Formation energy and net spin moment per atom outside the frozen 4f shells across crystals of space group P6/mmm

This entry records formation energy and net spin moment per atom outside the frozen 4f shells for 15 crystals of space group P6/mmm. None of the values are measured: each comes from a PBE calculation in VASP.

```
crystal      formation energy (eV/atom)  net moment per atom, without frozen 4f (μB)
NdIn9Fe2                          0.027                                         0.00
Dy3Fe6Co5B4                      -0.332                                         0.78
TmCo6Ge6                         -0.346                                         0.00
HoNi6Si2Ge4                      -0.447                                         0.00
La2TmMn9Ga6                      -0.163                                         0.39
Nd5Co21B4                        -0.178                                         0.72
TbGaCo4                          -0.256                                         0.71
SmCoNi3C                         -0.136                                         0.00
Tm3Co11B4                        -0.394                                         0.38
TmMn6Ga2Sn4                      -0.154                                         1.05
Tb3Cr4Ni9C2                      -0.109                                         0.00
Pr3Co13B2                        -0.130                                         0.75
Nd3Co13B2                        -0.152                                         0.76
ErY3Cr16P4                       -0.126                                         0.00
ErCo6Ge2Sn4                      -0.245                                         0.00
```

Formation energy and net spin moment per atom outside the frozen 4f shells do not appear to be connected in any clear way across these crystals. Splitting the table, the 3 crystals that contain germanium average -0.346 eV/atom in formation energy, and the rest average -0.175 eV/atom. The formation energy is highest for NdIn9Fe2 (0.027 eV/atom) and lowest for HoNi6Si2Ge4 (-0.447 eV/atom).